The table below contains 13 point defects in crystals that contain vanadium, together with their change in volume per atom and distance to the site's neighbours as calculated in UPET with PET-OMat-S.

<table>
<tr><th>crystal</th><th>crystal structure</th><th>defect</th><th>change in volume (%)</th><th>mean distance to neighbours (Å)</th></tr>
<tr><td>VAg3O4</td><td>C2/c</td><td>N-doped, cell of 32 atoms</td><td>-0.1</td><td>1.7895</td></tr>
<tr><td>V3Ga3N8</td><td>Pm</td><td>C-doped, cell of 28 atoms</td><td>0.5</td><td>1.9160</td></tr>
<tr><td>V3Al3N8</td><td>P-6</td><td>12.5% C</td><td>1.7</td><td>1.9437</td></tr>
<tr><td>TiVO3</td><td>R3c</td><td>Zr-doped, cell of 40 atoms</td><td>1.8</td><td>2.1226</td></tr>
<tr><td>HfVO4</td><td>Cmmm</td><td>In-doped, cell of 24 atoms</td><td>0.4</td><td>2.1673</td></tr>
<tr><td>Ta2VC3</td><td>I4/mmm</td><td>10% Sc</td><td>0.5</td><td>2.2424</td></tr>
<tr><td>KVCu2Se4</td><td>Ama2</td><td>12.5% Co</td><td>-0.1</td><td>2.3600</td></tr>
<tr><td>Ta3VO10</td><td>Pm</td><td>10% Cl</td><td>6.8</td><td>2.3938</td></tr>
<tr><td>VFeCoGe</td><td>F-43m</td><td>Ta-doped, cell of 32 atoms</td><td>1.5</td><td>2.5385</td></tr>
<tr><td>Li7VAs4</td><td>C2/c</td><td>Ge-doped, cell of 24 atoms</td><td>0.6</td><td>2.6474</td></tr>
<tr><td>VFeRu2</td><td>Heusler</td><td>25% Ta</td><td>2.5</td><td>2.6572</td></tr>
<tr><td>V6GaSi</td><td>Pm-3</td><td>As-doped, cell of 32 atoms</td><td>0.3</td><td>2.6706</td></tr>
<tr><td>V3Al</td><td>Pm-3n</td><td>25% Ga</td><td>-0.3</td><td>2.6934</td></tr>
</table>

The largest distance to the site's neighbours in the table belongs to V3Al with 25% Ga, at 2.6934 Å, and the smallest to N-doped VAg3O4, at 1.7895 Å. No clear connection between the change in volume per atom and the distance to the site's neighbours can be seen among these crystals. Among the crystals listed, 4 contain oxygen. Their mean distance to the site's neighbours is 2.1183 Å, compared with 2.4077 Å for the rest.